For 18 films that contain tellurium, we calculated the electron affinity, surface energy and minimum direct gap with PBE, using VASP, and collect the results here.

```
crystal            crystal structure    film  electron affinity (eV)  surface energy (J/m²)  minimum direct gap (eV)
Cd5Te4Se(010)                    R3m   9.3 Å                     4.1                    0.2                     1.33
BiSb3Te5Se(010)                   Cm   4.3 Å                     3.5                    0.1                     1.50
Pb2TeS(110)                   P4/mmm  12.6 Å                     3.9                    0.1                     0.69
Pb4TeSeS2(11-20)                 R3m  11.0 Å                     3.8                    0.3                     0.93
ZnHgTeS(11-20)                  P3m1   4.3 Å                     3.8                    0.1                     2.00
RuTe2(001)                      Pa-3  12.9 Å                     4.5                    0.8                     0.33
AuGe2SbTe5(11-20)               P3m1   4.2 Å                     4.0                    0.1                     0.40
Mg4Te3Se(010)                     Cm   9.0 Å                     3.4                    0.3                     2.54
Zn4CdTe4S(100)                  Imm2   4.3 Å                     3.2                    0.2                     2.29
Y2Te2O(11-20)                  P-6m2   8.0 Å                     3.4                    0.2                     0.98
AgSbTeSe(11-20)                 P3m1   8.5 Å                     4.2                    0.2                     0.92
Cd5TeSe4(100)                  I-4m2   4.5 Å                     3.9                    0.2                     1.64
TeSe(100)                         C2  11.0 Å                     4.7                    0.4                     0.85
Sn2TeSe(11-20)                  R-3m   8.8 Å                     3.9                    0.2                     0.77
TeO3(11-20)                     R-3c   5.1 Å                     7.8                    1.0                     0.86
AlCuTe2(110)                   I-42d   8.6 Å                     4.0                    0.3                     1.28
ZnCd4Te5(100)                   Imm2   4.6 Å                     3.4                    0.2                     1.99
Cd3Hg2Te4Se(100)               I-4m2   4.6 Å                     3.8                    0.1                     1.45
```

In this set, the electron affinity is largest for TeO3(11-20) (7.8 eV) and smallest for Zn4CdTe4S(100) (3.2 eV). Broadly, a larger minimum direct gap goes with a smaller electron affinity in this set. Cd5TeSe4(100) runs against this trend: its minimum direct gap is larger than that of Y2Te2O(11-20) (1.64 eV against 0.98 eV), yet its electron affinity, at 3.9 eV, is larger than the 3.4 eV of Y2Te2O(11-20). Compare TeSe(100) and TeO3(11-20). Their minimum direct gaps are close, 0.85 eV and 0.86 eV, yet their electron affinities are 4.7 eV and 7.8 eV.